The table below lists the electron–phonon coupling constant and lattice parameter c of 8 crystals of space group Immm, which I calculated with PBEsol in the unnamed plane-wave code. The mean atomic mass needs no calculation beyond the formula itself.

| crystal | electron–phonon coupling λ | c (Å) | mean atomic mass (u) |
|---|---|---|---|
| NiW2B2 | 0.27 | 7.042 | 89.6 |
| CoW2B2 | 0.32 | 7.047 | 89.6 |
| Zr2AlSi2 | 0.35 | 7.849 | 53.1 |
| Lu2AlSi2 | 0.36 | 8.316 | 86.6 |
| Rh2Ru | 0.39 | 8.010 | 102.3 |
| Cu2Ru | 0.41 | 7.928 | 76.1 |
| Ti2TaC3 | 0.43 | 9.215 | 52.1 |
| Hf3CN2 | 0.50 | 9.640 | 95.9 |

The electron–phonon coupling constant ranges from 0.27 for NiW2B2 to 0.50 for Hf3CN2. As a rule in this table, a larger electron–phonon coupling constant goes together with a larger lattice parameter c. Cu2Ru and Lu2AlSi2 go against this. Cu2Ru has the larger electron–phonon coupling constant of the two, 0.41 compared with 0.36, but its lattice parameter c, 7.928 Å, is smaller than the 8.316 Å of Lu2AlSi2.